Calculations with PBEsol in CP2K provided the lattice parameter c, band gap and formation energy for the 8 crystals of space group C2/m that contain tellurium in the following table. Mean atomic masses were obtained from the formulas, not from the calculations.

```json
[
  {"crystal": "Pb6Te3Se2S", "mean atomic mass (u)": 151, "c (Å)": 7.7152, "band gap (eV)": 0.47, "formation energy (eV/atom)": -0.46},
  {"crystal": "Pb5TeSe4", "mean atomic mass (u)": 148, "c (Å)": 10.8336, "band gap (eV)": 0.23, "formation energy (eV/atom)": -0.51},
  {"crystal": "Cs2BiSbTe4", "mean atomic mass (u)": 138, "c (Å)": 7.9270, "band gap (eV)": 0.75, "formation energy (eV/atom)": -0.57},
  {"crystal": "In2BiSbTe4", "mean atomic mass (u)": 134, "c (Å)": 7.7833, "band gap (eV)": 0.00, "formation energy (eV/atom)": -0.21},
  {"crystal": "Sn5PbTe6", "mean atomic mass (u)": 131, "c (Å)": 7.8355, "band gap (eV)": 0.00, "formation energy (eV/atom)": -0.38},
  {"crystal": "Sn6Te3Se2S", "mean atomic mass (u)": 107, "c (Å)": 7.5403, "band gap (eV)": 0.00, "formation energy (eV/atom)": -0.38},
  {"crystal": "TiSn3Te4S4", "mean atomic mass (u)": 87, "c (Å)": 7.1724, "band gap (eV)": 0.00, "formation energy (eV/atom)": -0.40},
  {"crystal": "Ge6Te3Se2S", "mean atomic mass (u)": 84, "c (Å)": 7.0425, "band gap (eV)": 0.16, "formation energy (eV/atom)": -0.21}
]
```

There is a tendency for the lattice parameter c to be larger where the mean atomic mass is higher. One case against the tendency: Pb6Te3Se2S, with a higher mean atomic mass than Cs2BiSbTe4 (151 u against 138 u), has a lattice parameter c of 7.7152 Å, which is smaller than the 7.9270 Å of Cs2BiSbTe4.